Point defects in crystals that contain zinc and their outward shift of the neighbours and gap between filled and empty levels

The table below lists the outward shift of the neighbours and gap between filled and empty levels of 11 point defects in crystals that contain zinc. All values were calculated with LDA in VASP 6.6.1.

| crystal | crystal structure | defect | mean outward shift of neighbours (Å) | gap between filled and empty levels (eV) |
|---|---|---|---|---|
| InGaZnO4 | R3m | Ga-on-Zn antisite, cell of 28 atoms | -0.090 | 0.000 |
| ScZnGaO4 | R3m | O vacancy (next to 3 Sc and 1 Zn), cell of 27 atoms | -0.067 | 1.290 |
| LiZnSb | P6_3mc | Sb vacancy, cell of 23 atoms | -0.149 | 0.000 |
| Zn5CdTe3S3 | P3m1 | Te-on-S antisite (site 3 of 3), cell of 36 atoms | 0.215 | 0.000 |
| ZnAl2O4 | spinel | Al-on-Zn antisite, cell of 28 atoms | -0.113 | 0.000 |
| Mg3Zn2O5 | C2/m | O vacancy (next to 5 Mg and 1 Zn), cell of 29 atoms | -0.022 | 2.386 |
| Mg2Zn3CdS6 | P3m1 | Mg-on-Zn antisite (site 1 of 3), cell of 36 atoms | 0.093 | 1.784 |
| ZnCd3S4 | P3m1 | Cd vacancy (site 2 of 3), −2.4% biaxial strain in the (0001) plane, cell of 31 atoms | -0.254 | 0.000 |
| ZnSiP2 | I-42d | P-on-Zn antisite, cell of 32 atoms | 0.038 | 0.000 |
| ZnIn2S4 | – | In-on-Zn antisite, sheet, cell of 28 atoms | 0.152 | 0.000 |
| ScZnInO4 | R3m | O vacancy (next to 3 In and 1 Zn), cell of 27 atoms | -0.100 | 1.245 |

Ordering the crystals by outward shift of the neighbours did not bring their gap between filled and empty levels into any evident pattern. Of the crystals in the table, the Te-on-S antisite in Zn5CdTe3S3 had the largest outward shift of the neighbours, at 0.215 Å, and the Cd vacancy in ZnCd3S4 the smallest, at -0.254 Å.